### Electron affinity, ionisation energy and band gap of films with (11-20) faces

The table lists the electron affinity, ionisation energy and band gap of 13 films with (11-20) faces. All values were calculated with PBE+D3(BJ) in SIESTA. The crystal structures were relaxed beforehand with PBE.

| crystal | crystal structure | film | electron affinity (eV) | ionisation energy (eV) | band gap (eV) |
|---|---|---|---|---|---|
| Ga4InSb5(11-20) | R3m | 8.9 Å | 3.8 | 4.45 | 0.653 |
| SiSnC2(11-20) | P3m1 | 8.4 Å | 4.3 | 4.67 | 0.334 |
| In4SbAs3(11-20) | P3m1 | 11.1 Å | 4.0 | 4.71 | 0.677 |
| GaInAs2(11-20) | R3m | 10.6 Å | 4.0 | 4.81 | 0.819 |
| AlGaCu2O4(11-20) | P-3m1 | 4.4 Å | 3.9 | 4.84 | 0.933 |
| Al2Ga3As5(11-20) | R3m | 6.1 Å | 4.7 | 5.05 | 0.348 |
| MgHgTeSe(11-20) | R3m | 6.7 Å | 3.6 | 5.23 | 1.663 |
| LiInTe2(11-20) | P3m1 | 6.9 Å | 4.1 | 5.31 | 1.185 |
| Mg2ZnTe2S(11-20) | P3m1 | 6.5 Å | 3.4 | 5.56 | 2.191 |
| BeCdTeSe(11-20) | P3m1 | 8.3 Å | 3.7 | 5.67 | 2.007 |
| Cd5Se2S3(11-20) | R3m | 6.4 Å | 3.9 | 5.68 | 1.818 |
| Zn4CdTeS4(11-20) | R3m | 4.0 Å | 3.1 | 5.99 | 2.907 |
| Zn2SeS(11-20) | P3m1 | 3.9 Å | 2.9 | 6.26 | 3.370 |

The largest electron affinity belongs to Al2Ga3As5(11-20) (4.7 eV), the smallest electron affinity to Zn2SeS(11-20) (2.9 eV). The band gap mostly goes down as the electron affinity goes up. Compare LiInTe2(11-20) and Ga4InSb5(11-20). The electron affinity is 4.1 eV for LiInTe2(11-20) and 3.8 eV for Ga4InSb5(11-20), so LiInTe2(11-20) has the larger electron affinity. Still, its band gap of 1.185 eV is larger than the 0.653 eV of Ga4InSb5(11-20). The 3 crystals that contain zinc have a mean electron affinity of 3.1 eV, the rest one of 4.0 eV.